Computed volume per atom, band gap and formation energy for a set of crystals of space group P3m1 that contain sulfur

This entry collects volume per atom, band gap and formation energy for 8 crystals of space group P3m1 that contain sulfur. The values come from PBEsol calculations carried out in VASP.

| crystal | volume per atom (Å³) | band gap (eV) | formation energy (eV/atom) |
|---|---|---|---|
| MnHgSeS | 24.95 | 0.000 | -0.222 |
| HgSnPbS3 | 23.15 | 0.000 | -0.346 |
| GaCuSeS | 20.26 | 0.000 | -0.406 |
| Cd7HgTe2S6 | 27.11 | 0.000 | -0.469 |
| BeSnSeS | 23.57 | 0.948 | -0.514 |
| BeSnS2 | 21.63 | 0.597 | -0.584 |
| MgBeHg2S4 | 21.81 | 0.204 | -0.603 |
| Zn5CdS6 | 20.09 | 1.562 | -0.765 |

The 4 crystals that contain mercury have a mean band gap of 0.051 eV. For the remainder the mean is 0.777 eV. Where the band gap is larger, the formation energy is usually lower, although the relation is not strict. Compare BeSnSeS and MgBeHg2S4: the band gap is larger for BeSnSeS (0.948 eV as opposed to 0.204 eV), yet the formation energy of BeSnSeS is higher, at -0.514 eV/atom against -0.603 eV/atom.